# Computed mean nearest-neighbour distance and surface energy for films that contain oxygen

Below are 16 films that contain oxygen with their mean nearest-neighbour distance and surface energy. All values were calculated with MACE-MPA-0 in MACE.

```
crystal	crystal structure	film	mean nearest-neighbour distance (Å)	surface energy (J/m²)
Mg2ZnCdO4(010)	Amm2	4.0 Å	1.96	2.72
MgTa2O6(001)	P4_2/mnm	4.6 Å	1.89	2.32
Nb2CO(10-10)	R-3m	4.6 Å	2.08	2.17
ZrHfO4(010)	Pmmn	5.3 Å	2.11	1.58
MgGeO3(10-11)	R-3	12.3 Å	1.88	1.52
MgZn2O3(001)	Immm	13.5 Å	2.11	1.40
PtIrO4(010)	Cmmm	6.5 Å	1.98	1.10
Y2Si2O7(110)	C2/m	16.1 Å	1.75	1.01
NbGaO4(001)	P2/c	12.4 Å	1.93	0.98
TiRuO4(100)	P-42_1m	7.0 Å	1.90	0.95
ZrTiPb2O6(010)	Amm2	4.0 Å	2.01	0.84
TiO2(010)	Pbcn	5.6 Å	1.85	0.68
EuGdO2(11-20)	R3m	5.7 Å	2.22	0.64
Ta2O5(100)	Cmmm	7.7 Å	1.91	0.59
KLaPdO3(100)	C2/m	13.0 Å	2.25	0.54
CO2(001)	P4_12_12	12.7 Å	1.34	-0.41
```

Of all the crystals here, Mg2ZnCdO4(010) has the highest surface energy (2.72 J/m²) and CO2(001) the lowest (-0.41 J/m²). There is no obvious link between the mean nearest-neighbour distance and the surface energy here.